### Calculated maximum atomic spin moment and density of states near the Fermi level of crystals that contain cobalt

The table below lists the maximum atomic spin moment and density of states near the Fermi level of 12 crystals that contain cobalt, calculated at the r2SCAN level with Quantum ESPRESSO. Prior to these calculations, all structures were relaxed with PBEsol. The mean atomic mass is not a calculated result but follows directly from the chemical formula.

| crystal | structure | mean atomic mass (u) | max. spin moment of an atom (μB) | DOS within 0.2 eV of the Fermi level (states/eV per atom) |
|---|---|---|---|---|
| Co2NiAg | P4/mmm | 71 | 2.1 | 0.98 |
| FeCo | Cmmm | 57 | 3.0 | 0.45 |
| MnFeCo2 | P2/m | 57 | 3.3 | 0.43 |
| MnFeCoNi | P4mm | 57 | 3.3 | 0.72 |
| MnFe5Co2Ni2 | P4/mmm | 57 | 3.2 | 0.79 |
| Mn2FeCo | Immm | 56 | 3.2 | 0.76 |
| Al2CoAg | P4/mmm | 55 | 0.8 | 0.22 |
| MnAlCo2 | Heusler | 50 | 3.1 | 0.68 |
| MnCoP | P-62m | 48 | 3.3 | 0.39 |
| Co2B | I4/mcm | 43 | 1.5 | 0.57 |
| CoNi3B2 | Fmm2 | 43 | 1.4 | 0.53 |
| Mn2CoO3 | P-3m1 | 36 | 4.1 | 0.72 |

No systematic connection between the maximum atomic spin moment and the density of states near the Fermi level is apparent in these data. The 7 crystals that contain manganese have a mean maximum atomic spin moment of 3.4 μB, while the remaining ones average 1.8 μB. The maximum atomic spin moment is largest for Mn2CoO3 (4.1 μB) and smallest for Al2CoAg (0.8 μB).